The table lists the change in volume per atom and distance to the site's neighbours of 16 point defects in crystals that contain gallium, calculated with PBEsol in the unnamed code.

<table>
<tr><th>crystal</th><th>crystal structure</th><th>defect</th><th>change in volume (%)</th><th>mean distance to neighbours (Å)</th></tr>
<tr><td>GaSb</td><td>zinc blende</td><td>3.7% Ag</td><td>−0.13</td><td>2.6486</td></tr>
<tr><td>Ga2O3</td><td>C2/m</td><td>8.33% Ni</td><td>−0.85</td><td>1.9679</td></tr>
<tr><td>GaN</td><td>rock salt</td><td>12.5% Co</td><td>−2.31</td><td>2.0573</td></tr>
<tr><td>GaInP2</td><td>Pmn2_1</td><td>Hg-doped, cell of 32 atoms</td><td>1.09</td><td>2.5047</td></tr>
<tr><td>Al4Ga2Sb5As</td><td>P3m1</td><td>Si-doped, cell of 48 atoms</td><td>0.13</td><td>2.6203</td></tr>
<tr><td>Ga3In5Ir4</td><td>P-43m</td><td>Ge-doped, cell of 24 atoms</td><td>0.00</td><td>2.5957</td></tr>
<tr><td>Al2GaB3N6</td><td>P3m1</td><td>Si-doped, cell of 48 atoms</td><td>2.10</td><td>1.8304</td></tr>
<tr><td>Ga2AgAsSe2</td><td>I-4m2</td><td>Zn-doped, cell of 30 atoms</td><td>−0.53</td><td>2.4364</td></tr>
<tr><td>Ga5InAs6</td><td>Pm</td><td>Si-doped, cell of 48 atoms</td><td>−0.20</td><td>2.3883</td></tr>
<tr><td>AlGa5P3N3</td><td>P3m1</td><td>O-doped, cell of 48 atoms</td><td>0.92</td><td>2.1432</td></tr>
<tr><td>Ti5Ga4</td><td>P6_3/mcm</td><td>Pb-doped, cell of 36 atoms</td><td>1.89</td><td>2.8968</td></tr>
<tr><td>Ga3SbAsP</td><td>P3m1</td><td>11.1% Te</td><td>0.53</td><td>2.6726</td></tr>
<tr><td>Ga2In5As5P2</td><td>R3m</td><td>Pb-doped, cell of 56 atoms</td><td>0.77</td><td>2.6831</td></tr>
<tr><td>VGaSe4</td><td>I-4</td><td>12.5% Cd</td><td>0.21</td><td>2.6235</td></tr>
<tr><td>Ga4SnSb2Te</td><td>I-42m</td><td>Se-doped, cell of 32 atoms</td><td>−1.24</td><td>2.6009</td></tr>
<tr><td>YGaO3</td><td>P6_3cm</td><td>Ge-doped, cell of 30 atoms</td><td>0.92</td><td>1.9382</td></tr>
</table>

At 2.10 %, the change in volume per atom of Si-doped Al2GaB3N6 is the largest. At −2.31 %, that of GaN with 12.5% Co is the smallest. Across this table, distance to the site's neighbours and change in volume per atom vary without a clear connection. A near-equal distance to the site's neighbours (1.9679 Å against 1.9382 Å) does not give Ga2O3 with 8.33% Ni and Ge-doped YGaO3 a similar change in volume per atom. It is −0.85 % for Ga2O3 with 8.33% Ni and 0.92 % for Ge-doped YGaO3.